### Computed maximum zone-centre phonon frequency without LO shift and mean nearest-neighbour distance of selected crystals that contain lead

Calculations with MACE-MPA-0 in MACE 0.3.16 supplied the maximum zone-centre phonon frequency without LO shift and mean nearest-neighbour distance shown below for 12 crystals that contain lead.

<table>
<tr><th>crystal</th><th>structure</th><th>max. phonon at Γ, no LO shift (cm⁻¹)</th><th>mean nearest-neighbour distance (Å)</th></tr>
<tr><td>InPbI3</td><td>Cmcm</td><td>102.0</td><td>3.3175</td></tr>
<tr><td>ZnPb2S3</td><td>P-3m1</td><td>260.2</td><td>2.8299</td></tr>
<tr><td>CdSn2Pb3S6</td><td>Cmmm</td><td>223.4</td><td>2.8293</td></tr>
<tr><td>Ni6PbSb</td><td>P4/mmm</td><td>215.3</td><td>2.6285</td></tr>
<tr><td>SrTiSnPbS6</td><td>F-43m</td><td>421.9</td><td>2.6146</td></tr>
<tr><td>MnCo3Ge3Pb</td><td>R3</td><td>250.2</td><td>2.4312</td></tr>
<tr><td>Cu2GePbSe2S2</td><td>C2</td><td>328.9</td><td>2.3938</td></tr>
<tr><td>BaZrNbPbO6</td><td>Pmmm</td><td>604.0</td><td>2.2481</td></tr>
<tr><td>Rh2Pb2O5</td><td>P4/mmm</td><td>600.8</td><td>2.1667</td></tr>
<tr><td>SrZrOsPbO6</td><td>I-4</td><td>735.8</td><td>2.1572</td></tr>
<tr><td>SrTi2PbO6</td><td>I4mm</td><td>793.5</td><td>2.0435</td></tr>
<tr><td>Si3PbC4</td><td>P3m1</td><td>784.0</td><td>1.9485</td></tr>
</table>

At one end of the range stands InPbI3, with a mean nearest-neighbour distance of 3.3175 Å. At the other stands Si3PbC4, with 1.9485 Å. On the whole, the mean nearest-neighbour distance is smaller where the maximum zone-centre phonon frequency without LO shift is higher. Compared with Ni6PbSb, ZnPb2S3 has the higher maximum zone-centre phonon frequency without LO shift (260.2 cm⁻¹ against 215.3 cm⁻¹) and yet the larger mean nearest-neighbour distance (2.8299 Å against 2.6285 Å).